Here I collect 17 films that contain titanium together with their work function and density of states near the Fermi level. All values come from my own RPBE calculations in SIESTA. The crystal structures had been relaxed beforehand with a different method, PBEsol.

```
crystal,crystal structure,film,work function (eV),DOS within 0.2 eV of the Fermi level (states/eV per atom)
Ti3Sn(0001),P6_3/mmc,7.0 Å,3.71,1.9
TiTa(010),Cmmm,11.5 Å,3.96,1.8
TiAg(100),P4/nmm,4.3 Å,3.25,1.4
Ti2TaAl3(110),Pmmm,4.6 Å,4.14,1.3
Ti2Mo3(100),C2/m,6.3 Å,2.61,1.2
TiSi(001),Pnma,9.9 Å,3.69,0.8
Ti3SeS2(010),Cm,9.8 Å,3.21,0.7
HfTiSi2(010),Pmc2_1,10.2 Å,3.54,0.7
TiNbGe2(010),Cmmm,4.7 Å,3.33,0.7
Ti2CO(11-20),R-3m,6.0 Å,2.87,0.6
TiH2(110),fluorite,9.3 Å,2.51,0.6
TiPtSi2(100),Pmn2_1,4.0 Å,4.30,0.5
TiAl2(010),Cmmm,12.1 Å,3.88,0.5
Hf4TiN5(110),I4/mmm,8.9 Å,1.68,0.4
HfTiNbN3(110),I4mm,8.7 Å,2.31,0.4
TiVO4(010),Cmmm,13.0 Å,5.18,0.4
TiNbO4(100),I-4m2,7.8 Å,3.53,0.2
```

In this set, the density of states near the Fermi level and the work function appear to vary independently of each other.